Calculated band gap, ionisation energy and electron affinity of films with (11-20) faces

Each of the 9 films with (11-20) faces in the table was calculated with r2SCAN+D3(BJ)-ATM using the unnamed code, and the columns give their band gap, ionisation energy and electron affinity. The crystal structures used here had been relaxed beforehand with PBE.

```
crystal              crystal structure             film  band gap (eV)  ionisation energy (eV)  electron affinity (eV)
CsKPtBr3Cl3(11-20)                 R3m           15.0 Å           1.93                     7.0                     5.0
Zn2Hg3Te3Se2(11-20)                R3m            8.9 Å           1.17                     5.5                     4.3
AlInAs2(11-20)                     R3m            8.4 Å           1.55                     5.4                     3.9
Ge3Sn(11-20)                       R3m  8.5 Å, H-capped           0.90                     4.7                     3.7
AlIn4Sb3N2(11-20)                  R3m            4.1 Å           1.35                     5.2                     3.9
MgZn3Se2S2(11-20)                 P3m1           10.0 Å           2.69                     6.2                     3.5
Al2Ga3AsP4(11-20)                  R3m            7.9 Å           1.57                     5.7                     4.1
Ga5As4P(11-20)                     R3m            8.1 Å           1.38                     5.3                     3.9
ZnHg2SeS2(11-20)                  P3m1            8.3 Å           1.26                     5.9                     4.6
```

- As a rule, though not always, a crystal with a higher ionisation energy also has a larger band gap.
- The trend does not hold for ZnHg2SeS2(11-20) and AlInAs2(11-20). With 5.9 eV, ZnHg2SeS2(11-20) has the higher ionisation energy (against 5.4 eV for AlInAs2(11-20)), but its band gap is smaller: 1.26 eV against 1.55 eV.
- Of the crystals listed, MgZn3Se2S2(11-20) has the largest band gap, 2.69 eV, and Ge3Sn(11-20) the smallest, 0.90 eV.